### Crystals of space group R-3m compared by Young's modulus, elastic constant C33, minimum optical phonon frequency and elastic constant C12

For this comparison I took 18 crystals of space group R-3m and calculated their Young's modulus, elastic constant C33, minimum optical phonon frequency and elastic constant C12 with PET-OMat-S, using UPET 0.3.1.

```
crystal     Young's modulus (GPa)  C33 (GPa)  min. optical phonon at Γ (cm⁻¹)  C12 (GPa)
CaP2C                          17       59.3                            125.2       18.9
GdY                            41       63.6                             52.1       23.3
CoRuMo4                        44      306.4                             72.0      198.4
SrZrBi2                        46       57.4                             81.5       27.9
Cu6AsP3                        65      127.7                             19.5       89.7
Co3Pb2                         69       89.4                             38.5       65.7
LuMnIn2Ni4                     77      154.2                             72.0       92.8
TaCu                           80      259.4                             99.5      160.7
Al2Cu5Rh                       89      275.1                             70.6      117.8
Zn2Cu5                        105      212.4                             45.4       90.3
Ti3Co4Cu                      122      278.0                            120.3      135.6
Ta4Fe2IrOs                    149      338.2                             61.4      195.3
HfNiSi4                       166      292.8                            111.3      106.4
NbWSi2                        168      188.5                             75.7      103.2
Zr5Si2C3                      235      270.8                             68.0       89.9
Hf2W2C3                       236      381.9                             41.1      157.2
TaCr4C5                       343      369.7                             55.8      117.6
Si5PbN8                       431      412.1                            126.8      104.6
```

The minimum optical phonon frequencies range from 19.5 cm⁻¹ for Cu6AsP3 up to 126.8 cm⁻¹ for Si5PbN8. Here the elastic constant C12 and the minimum optical phonon frequency appear to go their own ways. I find Cu6AsP3 and Zr5Si2C3 close in elastic constant C12 (89.7 GPa and 89.9 GPa) but well apart in minimum optical phonon frequency (19.5 cm⁻¹ and 68.0 cm⁻¹).